Let's look at 8 films with (11-20) faces that contain niobium. We use SIESTA 5.4.2 with PBEsol to calculate their mean nearest-neighbour distance and density of states near the Fermi level, and the table sums them up.

| crystal | crystal structure | film | mean nearest-neighbour distance (Å) | DOS within 0.2 eV of the Fermi level (states/eV per atom) |
|---|---|---|---|---|
| Nb3Mo2N5(11-20) | – | 7 Å, Mo at the surface | 2.1191 | 0.6 |
| NbP(11-20) | WC type | 9.9 Å | 2.4888 | 0.5 |
| Ta2Nb3N5(11-20) | – | 7 Å, Ta at the surface | 2.1279 | 0.5 |
| Ti2Nb(11-20) | – | 9 Å, Nb at the surface | 2.7119 | 1.6 |
| Hf2Nb(11-20) | – | 10 Å, Nb at the surface | 2.8210 | 1.7 |
| NbN(11-20) | – | 7 Å, Nb at the surface | 2.1362 | 0.5 |
| Ti2NbCu3(11-20) | – | 8 Å, Nb at the surface | 2.4703 | 0.9 |
| Nb3V2N5(11-20) | – | 7 Å, V at the surface | 2.0811 | 0.4 |

The table shows a clear tendency. Crystals whose density of states near the Fermi level is higher mostly have a mean nearest-neighbour distance that is larger too. One exception shows up with Nb3Mo2N5(11-20) and NbP(11-20): Nb3Mo2N5(11-20) has the higher density of states near the Fermi level (0.6 states/eV per atom against 0.5 states/eV per atom), and still its mean nearest-neighbour distance is smaller, 2.1191 Å against 2.4888 Å.

We get a mean density of states near the Fermi level of 0.5 states/eV per atom for the 4 crystals that contain nitrogen and 1.2 states/eV per atom for all the others. Of all these crystals, Nb3V2N5(11-20) shows the lowest density of states near the Fermi level at 0.4 states/eV per atom, while Hf2Nb(11-20) reaches 1.7 states/eV per atom, the highest density of states near the Fermi level here.